**Densities of states near the Fermi level of crystals of space group P3m1 that contain carbon: calculated values**

Listed below are 12 crystals of space group P3m1 that contain carbon together with their densities of states near the Fermi level. These quantities were computed with MS2, and the calculations were run in GPAW 26.7.0. Prior to these calculations, the structures were relaxed with PBEsol. The mean atomic mass given in the table is not a result of the calculations. It follows directly from the chemical formula.

```
crystal   DOS within 0.2 eV of the Fermi level (states/eV per atom)  mean atomic mass (u)
TaVWC3                                                        0.465                 75.29
Si2C                                                          0.183                 22.73
WMoC                                                          0.463                 97.27
Si3Ge3C2                                                      0.258                 40.77
Si3Pb3C2                                                      0.376                 91.23
Si2GeC                                                        0.213                 35.20
HfTaWC3                                                       0.333                 96.55
Ti2W3CN4                                                      0.395                 71.53
Si4GeC                                                        0.082                 32.83
TiTaWC3                                                       0.350                 74.78
Si3Sn3C2                                                      0.342                 58.05
ZrTaWC3                                                       0.334                 82.01
```

As a rule, though with some deviations, the crystals whose density of states near the Fermi level is higher are also those whose mean atomic mass is higher. Ti2W3CN4 and HfTaWC3 do not follow the tendency. The density of states near the Fermi level is 0.395 states/eV per atom for Ti2W3CN4 and 0.333 states/eV per atom for HfTaWC3, so higher for Ti2W3CN4, while the mean atomic mass of Ti2W3CN4 (71.53 u) is lower than that of HfTaWC3 (96.55 u).

In the series Si3Ge3C2 0.258 states/eV per atom, Si3Sn3C2 0.342 states/eV per atom, Si3Pb3C2 0.376 states/eV per atom, a single element is replaced by the next one down its group of the periodic table, and the density of states near the Fermi level rises at each step. The highest density of states near the Fermi level in the table belongs to TaVWC3, with 0.465 states/eV per atom. The lowest density of states near the Fermi level is that of Si4GeC, with 0.082 states/eV per atom. It should be recognized that such calculations cannot determine whether every crystal listed can actually be prepared. Several are known only from theory.